# The change in volume per atom and distance to the site's neighbours of point defects in crystals that contain copper

The table below lists the change in volume per atom and distance to the site's neighbours of 16 point defects in crystals that contain copper, calculated with PBE in CP2K.

```
crystal    crystal structure                                                              defect  change in volume (%)  mean distance to neighbours (Å)
Cu3SbSe4               I-42m                                          Si-doped, cell of 32 atoms                −2.715                           2.3753
CuAg11Sn4               Pmm2                                                              25% Ge                −2.152                           2.9727
Cu2SeO                 P-4m2                                                             12.5% F                 1.260                           2.1938
Al4CuIr                 I422                                          Ga-doped, cell of 24 atoms                 1.528                           2.6679
LaCu2Ge2              I4/mmm                                                              25% Al                 0.496                           2.4925
LaCuSO                P4/nmm                                                            12.5% As                 1.217                           2.4527
Al2Cu           antifluorite                                                              25% Co                −1.537                           2.4304
CuRu3                  P-6m2                                                            11.1% Ag                 1.031                           2.7486
BaGaCu2                 R-3m                                                              25% Ge                −0.261                           2.5238
CaCuP               P6_3/mmc                                                            12.5% Cd                 3.200                           2.4943
ZrCuSiAs              P4/nmm                                                              25% Ga                 0.656                           2.7473
CuP2                  P2_1/c                                          Ag-doped, cell of 24 atoms                 2.327                           2.5421
Cu3Au                  P-6m2                                                              25% Pt                −1.147                           2.7333
Ti2CuS4               spinel                                                            6.25% As                 1.061                           2.4803
ScInCu2O4              P-3m1  Sn-doped, −1% biaxial strain in the (0001) plane, cell of 32 atoms                 0.559                           2.1479
Al6Cu2Ru                Cmmm                                                            4.17% Pb                 2.040                           2.6767
```

There is no evident relation in this table between the distance to the site's neighbours of a crystal and its change in volume per atom.